Crystals of two elements: elastic constant C13 and band gap

For 6 crystals of two elements, this entry gives elastic constant C13 and band gap as obtained from r2SCAN+D4 calculations in VASP 6.6.1.

```
crystal        C13 (GPa)  band gap (eV)
MgI2 (R-3m)         4.77           3.90
MgCl2 (R-3m)        6.56           6.47
GaS (R-3m)          9.19           2.06
Bi2Te3 (R-3m)      16.92           0.74
Bi2Se3 (R-3m)      17.86           0.66
BiSe (P-3m1)       24.07           0.00
```

A larger band gap goes, on the whole, with a lower elastic constant C13. Against the trend, MgCl2 combines a larger band gap than MgI2 (6.47 eV versus 3.90 eV) with a higher elastic constant C13 (6.56 GPa versus 4.77 GPa). In this set the elastic constant C13 is highest for BiSe (24.07 GPa) and lowest for MgI2 (4.77 GPa). A mean elastic constant C13 of 19.62 GPa holds for the 3 crystals that contain bismuth. For the remaining crystals it is 6.84 GPa.